## Volume per atom, Young's modulus and density of crystals that contain germanium

The table lists volume per atom, Young's modulus and density for 9 crystals that contain germanium, calculated with PET-OMat-S in UPET.

```
crystal        structure  volume per atom (Å³)  Young's modulus (GPa)  density (g/cm³)
BaSrGe      half-Heusler                 40.97                   26.2              4.0
La3AlGe            Pm-3m                 37.53                   58.9              4.6
Ge9Sn               Imm2                 25.14                   90.3              5.1
HfSi2Ge2C           Imm2                 18.70                   84.2              5.8
WSiGe               Cmcm                 14.52                  330.8             10.8
TiVSi2Ge2           F222                 14.46                  248.7              5.7
Si3GePb4C8         I-4m2                 14.37                  225.5              7.8
Co3PdGe4              Pm                 14.10                  152.9              8.4
Si3Ge2C3            Fmm2                 13.45                  271.6              4.1
```

In this table, a higher Young's modulus usually comes with a smaller volume per atom. Not every pair fits. Although the Young's modulus of WSiGe is higher than that of Co3PdGe4 (330.8 GPa, 152.9 GPa), its volume per atom, 14.52 Å³, is larger than the 14.10 Å³ of Co3PdGe4. Of all entries, WSiGe reaches the highest Young's modulus, 330.8 GPa, while BaSrGe has the lowest Young's modulus, 26.2 GPa. Crystals that contain silicon (5 in the table) average 232.2 GPa in Young's modulus, while the others average 82.1 GPa.